Computed band gap and maximum zone-centre phonon frequency without LO shift of crystals of space group R3m that contain tellurium

The band gap and maximum zone-centre phonon frequency without LO shift of 10 crystals of space group R3m that contain tellurium were calculated with PBEsol in SIESTA and are gathered in the table that follows.

\begin{tabular}{lrr}
\hline
crystal & band gap (eV) & max. phonon at Γ, no LO shift (cm⁻¹) \\
\hline
ZnCdTeSe & 0.00 & 193.86 \\
LiBTe2 & 0.00 & 597.42 \\
CdHgTeSe & 0.00 & 168.90 \\
InCuTeS & 0.00 & 269.10 \\
ZnHgTeSe & 0.00 & 182.85 \\
Zn2TeS & 0.31 & 308.77 \\
NaScTeS & 0.45 & 295.07 \\
HgPb3Te4 & 0.55 & 145.53 \\
NbCu3Te3Se & 0.84 & 293.71 \\
NbAu3Te3Se & 0.94 & 263.49 \\
\hline
\end{tabular}

The band gap and the maximum zone-centre phonon frequency without LO shift show no clear relation in this table. PBEsol typically underestimates band gaps compared with measurement. The calculations leave open whether all of these crystals can be prepared, and some of them exist only as computed structures.